We calculated elastic constant C12 and transverse speed of sound for 9 crystals of space group Pm-3m with PBEsol, running VASP. The values follow.

| crystal | C12 (GPa) | transverse speed of sound (km/s) |
|---|---|---|
| ZrTi3N4 | 114 | 5.5 |
| Rb3BrO | 7 | 1.8 |
| Sr3BiN | 20 | 2.6 |
| Sc3GaN | 50 | 4.6 |
| Sc3SnB | 29 | 4.0 |
| Ca3GeP | 12 | 3.1 |
| GaW3C | 139 | 2.8 |
| Ba3PbS4 | 17 | 2.3 |
| Y3MgO | 44 | 3.3 |

Crystals with a higher elastic constant C12 mostly have a higher transverse speed of sound as well. GaW3C and Sc3SnB go against this tendency. The elastic constant C12 of GaW3C is 139 GPa and that of Sc3SnB is 29 GPa, but the transverse speed of sound of GaW3C, 2.8 km/s, is lower than that of Sc3SnB, 4.0 km/s. ZrTi3N4 has the highest transverse speed of sound in the table, 5.5 km/s. The lowest belongs to Rb3BrO, with 1.8 km/s. The 3 crystals that contain nitrogen have a mean transverse speed of sound of 4.2 km/s, the others one of 2.9 km/s.